## Crystals that contain carbon: band gap, mean nearest-neighbour distance and density

This table gives calculated values of the band gap, mean nearest-neighbour distance and density for 8 crystals that contain carbon. The calculations used rVV10 as implemented in the unnamed plane-wave code.

| crystal | structure | band gap (eV) | mean nearest-neighbour distance (Å) | density (g/cm³) |
|---|---|---|---|---|
| Si6GeSn2PbC6 | Pm | 0.0 | 2.0279 | 4.9 |
| Nb2Si4C5 | R-3m | 0.0 | 1.9746 | 4.7 |
| Zr2Si4C5 | R-3m | 0.0 | 2.0134 | 4.4 |
| CO2 | I-42d | 7.6 | 1.4081 | 3.1 |
| Si2C3 | R-3m | 0.0 | 1.7515 | 3.0 |
| TeH4CN2 | P2_12_12 | 1.8 | 1.2015 | 2.5 |
| ZnH10C10Br4N2 | P2_1/c | 1.7 | 1.3497 | 2.5 |
| H4CN2O | P2_1/c | 4.4 | 1.1031 | 1.4 |

The largest mean nearest-neighbour distance in the table belongs to Si6GeSn2PbC6 (2.0279 Å), the smallest to H4CN2O (1.1031 Å). Crystals with a larger mean nearest-neighbour distance tend to have a higher density as well. Zr2Si4C5 and Nb2Si4C5 go against this tendency. The mean nearest-neighbour distance of Zr2Si4C5 is larger (2.0134 Å against 1.9746 Å), while its density is lower: 4.4 g/cm³ against 4.7 g/cm³.